### Table of electron affinity, layer spacing, minimum direct gap and energy above the bulk for sheets that contain sulfur

Electron affinity, layer spacing, minimum direct gap and energy above the bulk of 9 sheets that contain sulfur, from rev-vdW-DF2 calculations in Quantum ESPRESSO 7.5.

```
crystal	form	electron affinity (eV)	layer spacing (Å)	minimum direct gap (eV)	energy above the bulk (J/m²)
PdS2	2 layers	4.714	3.718	1.252	0.43
PdPtS4	2 layers	5.511	4.908	0.683	0.45
WS3	2 layers	4.944	5.750	1.005	0.32
Hf3TiS8	2 layers	5.693	5.817	0.714	0.35
TiS2	2 layers	6.285	6.072	0.877	0.38
MoS2	2 layers	4.454	6.190	1.708	0.38
WS2	5 layers	4.300	6.217	1.811	0.39
GaS	2 layers	4.128	7.762	2.054	0.27
Bi2S3	3 layers	5.566	9.301	0.669	0.30
```

Minimum direct gap is largest for GaS (2.054 eV) and smallest for Bi2S3 (0.669 eV). Electron affinity tends to fall as minimum direct gap rises in this table. For TiS2 the minimum direct gap is larger than for PdPtS4 (0.877 eV, 0.683 eV), but the electron affinity is larger (6.285 eV, 5.511 eV).